We calculated the density of states near the Fermi level and formation energy of 10 crystals of space group R-3m with r2SCAN. The calculations used VASP. The table gives the results.

```
crystal    DOS within 0.2 eV of the Fermi level (states/eV per atom)  formation energy (eV/atom)
Hf5N4                                                          0.455                     −1.7735
Hf5C4N                                                         0.136                     −1.3884
Zr2Ti2C3N                                                      0.224                     −1.2349
NbB2                                                           0.116                     −0.6853
Si7Ge                                                          0.415                      0.0059
TaW2C                                                          0.528                      0.0106
BaSr4                                                          1.312                      0.0109
MgZr                                                           0.551                      0.0718
Mo4Se3                                                         0.497                      0.0990
NbWSi2                                                         0.693                      0.1918
```

A trend links the two properties. When the density of states near the Fermi level is higher, the formation energy is usually higher as well. Compare Hf5N4 with NbB2. The density of states near the Fermi level of Hf5N4 is higher, at 0.455 states/eV per atom against 0.116 states/eV per atom. But its formation energy is lower, at −1.7735 eV/atom against −0.6853 eV/atom.

The 3 crystals that contain nitrogen have a mean formation energy of −1.4656 eV/atom. The others have a mean of −0.0422 eV/atom. The formation energy is highest for NbWSi2, at 0.1918 eV/atom, and lowest for Hf5N4, at −1.7735 eV/atom.